### Results for crystals of space group Pmm2: maximum zone-centre phonon frequency without LO shift, estimated Vickers hardness and longitudinal speed of sound

The table lists maximum zone-centre phonon frequency without LO shift, estimated Vickers hardness and longitudinal speed of sound for 11 crystals of space group Pmm2. I calculated every value with PET-OMat-S, running UPET 0.3.1.

| crystal | max. phonon at Γ, no LO shift (cm⁻¹) | estimated Vickers hardness (GPa) | longitudinal speed of sound (km/s) |
|---|---|---|---|
| AlGa3P3N | 485.8 | 9 | 6.5 |
| Al4As3P | 404.9 | 6 | 6.2 |
| Al4SbAs2P | 405.3 | 6 | 5.7 |
| Al8SbAs7 | 375.7 | 6 | 5.6 |
| AlInAsP | 384.1 | 5 | 5.1 |
| Si3Sn4C | 441.0 | 5 | 4.7 |
| Al3Ga3Sb4As2 | 338.1 | 5 | 4.5 |
| AlInSbAs | 312.5 | 4 | 4.2 |
| In4SbAsP2 | 287.3 | 4 | 4.0 |
| Ga2InBSb4 | 449.9 | 4 | 3.9 |
| In4B4Sb5As3 | 499.3 | 3 | 3.8 |

Between the estimated Vickers hardness and the maximum zone-centre phonon frequency without LO shift there is no clear connection in these results. A mean maximum zone-centre phonon frequency without LO shift of 375.9 cm⁻¹ holds for the 8 crystals that contain arsenic, compared with 458.9 cm⁻¹ for the others.